## Calculated formation energy, mean nearest-neighbour distance and density of crystals of space group R3m that contain nitrogen

The values in the table were not taken from experiment but calculated with PET-MAD-S 1.6 in UPET 0.3.1: they gave the formation energy, mean nearest-neighbour distance and density of 11 crystals of space group R3m that contain nitrogen. The column for mean atomic mass did not come from the calculations. It was worked out from the formula. Calculations of this kind did not show whether all of these crystals can be made, and some of them exist only on paper.

<table>
<tr><th>crystal</th><th>formation energy (eV/atom)</th><th>mean atomic mass (u)</th><th>mean nearest-neighbour distance (Å)</th><th>density (g/cm³)</th></tr>
<tr><td>TiTaCN</td><td>-1.285</td><td>63.7</td><td>2.162</td><td>10.112</td></tr>
<tr><td>ZrTi2Ta2N5</td><td>-1.581</td><td>61.9</td><td>2.164</td><td>9.751</td></tr>
<tr><td>In4BAs2N3</td><td>0.259</td><td>66.2</td><td>2.114</td><td>6.043</td></tr>
<tr><td>TiMoN2</td><td>-0.943</td><td>43.0</td><td>1.948</td><td>6.033</td></tr>
<tr><td>ZrSi3GeSnN8</td><td>-0.672</td><td>34.2</td><td>1.910</td><td>5.542</td></tr>
<tr><td>Y2Sc4InN7</td><td>-1.796</td><td>40.8</td><td>2.304</td><td>5.455</td></tr>
<tr><td>ZrSi4GeN8</td><td>-0.855</td><td>27.7</td><td>1.863</td><td>4.851</td></tr>
<tr><td>Al3GaInN5</td><td>-1.064</td><td>33.6</td><td>1.920</td><td>4.794</td></tr>
<tr><td>TiAlCN</td><td>-1.026</td><td>25.2</td><td>2.084</td><td>4.501</td></tr>
<tr><td>GaB4N5</td><td>-0.936</td><td>18.3</td><td>1.571</td><td>4.406</td></tr>
<tr><td>Li2HN</td><td>-0.501</td><td>7.2</td><td>1.464</td><td>1.451</td></tr>
</table>

The table showed a tendency for the mean atomic mass to be higher in crystals whose density was higher. For TiTaCN compared with In4BAs2N3, the tendency was reversed. The density was 10.112 g/cm³ against 6.043 g/cm³, while the mean atomic mass was 63.7 u against 66.2 u, so TiTaCN had the higher density and still the lower mean atomic mass. The crystal In4BAs2N3 was the less dense of the two, although its atoms were heavier than those of TiTaCN. The reason was that they took up more room: the volume per atom was 18.189 Å³ against 10.462 Å³. Since density is the mean atomic mass divided by the volume per atom, the extra volume more than offset the extra mass.